# Calculated net spin moments per atom for crystals of space group P2_1/c

PBE calculations in Quantum ESPRESSO supplied the net spin moments per atom of the 8 crystals of space group P2_1/c in the following table. The mean atomic mass is not a calculated result. It follows directly from the chemical formula.

```
crystal     mean atomic mass (u)  net moment per atom (μB)
TiTaO4                     48.80                     0.159
NbRuO4                     43.00                     0.152
Na2CuGe2O6                 31.89                     0.091
TiVO4                      27.13                     0.167
NaMnF4                     25.65                     0.667
Na2CuSi2O6                 23.79                     0.091
Na2CuC2O6                  20.87                     0.091
Li3CuF6                    19.84                     0.200
```

For the 4 crystals that contain copper, the mean net spin moment per atom comes to 0.118 μB. The remaining crystals average 0.286 μB. Ordering the crystals by mean atomic mass does not bring the net spin moment per atom into any recognisable order.